Below, the table shows the ionisation energy, band gap and electron affinity of 13 films with (11-20) faces, as we calculate them with PBE in GPAW.

```
crystal           crystal structure                    film  ionisation energy (eV)  band gap (eV)  electron affinity (eV)
SiGe(11-20)                    R-3m         6.0 Å, H-capped                     4.8           1.43                    3.33
GaInSb2(11-20)                 P3m1                   9.1 Å                     4.8           0.95                    3.82
InAlSb2(11-20)                  R3m                   6.8 Å                     4.8           0.20                    4.58
MgSiN2(11-20)                  P3m1                   7.8 Å                     4.8           1.70                    3.10
Si3Sn(11-20)                    R3m         6.1 Å, H-capped                     4.8           1.47                    3.38
Al4Bi2SbP(11-20)               P3m1                   4.3 Å                     5.2           1.56                    3.60
Ga2SbAs(11-20)                 P3m1                   4.2 Å                     5.3           1.54                    3.72
MgO(11-20)                 P6_3/mmc                   8.8 Å                     5.3           3.03                    2.26
CdTe(11-20)                wurtzite                  11.6 Å                     5.4           1.40                    3.97
Al2AsP(11-20)                  P3m1                  15.7 Å                     5.4           1.57                    3.82
Cd2TeS(11-20)                   R3m                   8.9 Å                     5.6           1.38                    4.18
CaIF(11-20)                P6_3/mmc                   8.3 Å                     5.8           3.61                    2.19
RbKY2F8(11-20)                    –  8 Å, Rb at the surface                     7.5           6.38                    1.15
```

As a rule, the table shows a smaller electron affinity for crystals whose band gap is larger. The trend breaks for Al2AsP(11-20) and SiGe(11-20). Although the band gap of Al2AsP(11-20) is larger (1.57 eV, compared with 1.43 eV for SiGe(11-20)), the electron affinity of Al2AsP(11-20) is larger (3.82 eV, compared with 3.33 eV).

The 3 crystals that contain aluminium have a mean electron affinity of 4.00 eV, while the others average 3.11 eV. At 4.58 eV, the electron affinity of InAlSb2(11-20) is the largest electron affinity in the table. The smallest electron affinity belongs to RbKY2F8(11-20), with 1.15 eV.